I calculated the minimum direct gap and formation energy of 11 crystals of space group F-43m with PBE in GPAW, and the table below lists the results.

| crystal | minimum direct gap (eV) | formation energy (eV/atom) |
|---|---|---|
| KBH4 | 6.40 | -0.396 |
| CsNaGeF6 | 5.55 | -2.679 |
| NaInGeF6 | 4.00 | -2.399 |
| MgZnAl4S8 | 2.54 | -1.113 |
| SrCaZrTiO6 | 2.45 | -3.141 |
| BaCaZrTiO6 | 2.39 | -3.124 |
| BaSrZrTiO6 | 2.36 | -3.178 |
| BaCaMgTeO6 | 2.24 | -2.222 |
| Si4GePbN8 | 1.84 | -0.339 |
| LaZnTlMoO6 | 1.71 | -1.933 |
| CaCdCo4O8 | 0.68 | -1.281 |

Knowing the minimum direct gap of a crystal in this table tells me little about its formation energy.